Results for films that contain lanthanum: surface energy, density of states near the Fermi level and mean nearest-neighbour distance

The table lists the surface energy, density of states near the Fermi level and mean nearest-neighbour distance of 15 films that contain lanthanum, as calculated with PBE in GPAW.

```
crystal          crystal structure    film  surface energy (J/m²)  DOS within 0.2 eV of the Fermi level (states/eV per atom)  mean nearest-neighbour distance (Å)
LaCo2Ge2(101)               I4/mmm   3.8 Å                    1.3                                                        0.5                               2.2835
LaAl2Ge2(11-20)              P-3m1   6.5 Å                    0.8                                                        0.3                               2.6634
LaIrGe3(100)                  I4mm   8.9 Å                    1.0                                                        0.4                               2.6001
LaAu2Si2(100)               I4/mmm   6.6 Å                    1.1                                                        0.5                               2.6386
LaMgAlAu(110)                F-43m  10.2 Å                    0.8                                                        0.7                               2.9428
LaCu2Ge2(100)               I4/mmm   6.4 Å                    1.3                                                        0.6                               2.5955
LaPt2SiGe(100)              P4/nmm   8.7 Å                    1.1                                                        0.4                               2.6005
LaRu2Si2(101)               I4/mmm   3.9 Å                    1.9                                                        0.7                               2.4739
LaBi(110)                rock salt  14.1 Å                    0.8                                                        0.3                               3.2725
LaCeTeO2(100)                 I4mm   4.1 Å                    0.6                                                        2.0                               2.4364
LaB5P(110)                    P4mm   5.9 Å                    1.9                                                        0.4                               1.8471
LaPd2Ge2(100)               I4/mmm   8.8 Å                    1.1                                                        0.6                               2.6366
LaMnSi(100)                 P4/nmm   8.0 Å                    1.2                                                        1.1                               2.5522
NaLaGa8(010)                  C2/m   4.4 Å                    0.7                                                        0.6                               2.7517
LaRu2P2(101)                I4/mmm   3.8 Å                    1.5                                                        1.2                               2.4343
```

Crystals with a larger mean nearest-neighbour distance mostly have a lower surface energy. Not all crystals follow this pattern. For LaAu2Si2(100), the mean nearest-neighbour distance is 2.6386 Å and thus larger than the 2.4364 Å of LaCeTeO2(100), while the surface energy of LaAu2Si2(100) (1.1 J/m²) is higher than that of LaCeTeO2(100) (0.6 J/m²). The crystals LaRu2Si2(101) and LaCeTeO2(100) have nearly the same mean nearest-neighbour distance (2.4739 Å and 2.4364 Å) but clearly different values of surface energy (1.9 J/m² and 0.6 J/m²). LaBi(110) shows the largest mean nearest-neighbour distance of the table and LaB5P(110) the smallest.